Values of formation energy, lattice parameter a and density were calculated for 7 crystals of space group P-42m that contain selenium using PET-MAD-S 1.6 in UPET 0.3.1 and are tabulated here. The column for mean atomic mass is derived from the formula of each crystal and involves no calculation.

```
crystal     formation energy (eV/atom)  mean atomic mass (u)  a (Å)  density (g/cm³)
Ga5CuSe8                        -0.671                    75  5.470            5.162
Cu2AuAsSe4                      -0.076                    89  5.713            6.488
MgZn2CdSe4                      -0.979                    73  5.822            4.841
In5CuSe8                        -0.655                    91  5.824            5.350
Tl5CuSe8                        -0.275                   123  5.953            6.923
Y4P2SeS2                        -1.571                    62  6.486            3.413
Y4P2Se2S                        -1.520                    68  6.550            3.601
```

Crystals with a higher density tend to have a higher formation energy as well, though not without exception. Tl5CuSe8 is an exception to this: its density is higher than that of Cu2AuAsSe4 (6.923 g/cm³ against 6.488 g/cm³), yet its formation energy is lower (-0.275 eV/atom against -0.076 eV/atom). At -0.076 eV/atom, the formation energy of Cu2AuAsSe4 is the highest in the set. The formation energy of Y4P2SeS2, -1.571 eV/atom, is the lowest. These calculations do not establish that every crystal listed can be made. Some are known only on paper.